## Density and bulk modulus of crystals that contain tungsten

This table gives 14 crystals that contain tungsten and their density and bulk modulus. All values come from MACE-MPA-0 calculations run in MACE 0.3.16.

| crystal | density (g/cm³) | bulk modulus (GPa) |
|---|---|---|
| WAs2 (I4/mmm) | 10.364 | 141 |
| ZrCu6W (Pmm2) | 10.003 | 155 |
| VW2SiGe5 (Cm) | 10.048 | 161 |
| HfWSi4 (Cmmm) | 9.035 | 173 |
| YTaWMo3 (R3m) | 11.173 | 181 |
| TaW5N6 (P3m1) | 13.752 | 184 |
| WN (wurtzite) | 13.659 | 223 |
| HfW3Si5 (Cm) | 10.851 | 225 |
| HfWN2 (P-6) | 14.092 | 242 |
| Co2RhW (P4/mmm) | 13.237 | 279 |
| TaW (CsCl type) | 17.726 | 294 |
| Hf4WC5 (R-3m) | 13.198 | 312 |
| TaNbW4 (Cmmm) | 16.682 | 320 |
| W3Mo4 (C2/m) | 14.011 | 335 |

Crystals with a higher bulk modulus mostly have a higher density as well. HfWSi4 goes against this tendency when set beside WAs2. Its bulk modulus is higher (173 GPa against 141 GPa). Its density is lower (9.035 g/cm³ against 10.364 g/cm³). The bulk modulus of W3Mo4 is 335 GPa. This is the highest value in the table. The bulk modulus of WAs2 is the lowest, at 141 GPa.